Computed defect formation energy and outward shift of the neighbours for a set of point defects in crystals that contain selenium

This section reports the defect formation energy and outward shift of the neighbours of 10 point defects in crystals that contain selenium. The values were calculated with GPAW 26.7.0, using PBEsol.

\begin{tabular}{lrrrr}
\hline
crystal & crystal structure & defect & defect formation energy (eV) & mean outward shift of neighbours (Å) \\
\hline
Na6GeSe & P-6m2 & Na vacancy (3-fold site), cell of 23 atoms & -0.36 & -0.100 \\
CdSe2 & Pa-3 & Se-on-Cd antisite, cell of 24 atoms & 1.69 & -0.018 \\
ZnCdTeSe & P3m1 & Zn vacancy, cell of 35 atoms & 2.46 & -0.179 \\
Li4PbSe2I2 & P4/mmm & Pb vacancy, cell of 35 atoms & 2.55 & 0.046 \\
MoSeS & – & Mo-on-Se antisite, sheet, cell of 36 atoms & 5.12 & 0.019 \\
SnPbSe2 & P4/mmm & Se vacancy (next to 2 Pb and 4 Sn), cell of 31 atoms & 2.13 & -0.092 \\
Al2TeSe & – & Se-on-Te antisite, sheet, cell of 36 atoms & -0.87 & -0.071 \\
Ga8Se5S3 & – & S vacancy (site 1 of 3), sheet, cell of 31 atoms & 2.87 & -0.224 \\
Sn3Se2S4 & – & Se vacancy, sheet, cell of 26 atoms & 1.42 & 0.077 \\
HfSe2 & – & Hf vacancy, sheet, cell of 35 atoms & 7.26 & -0.013 \\
\hline
\end{tabular}

The smallest outward shift of the neighbours was calculated for the S vacancy in Ga8Se5S3, -0.224 Å, whereas the Se vacancy in Sn3Se2S4 reaches the largest outward shift of the neighbours in the set, 0.077 Å. For the crystals listed here, the defect formation energy and the outward shift of the neighbours appear to be unrelated.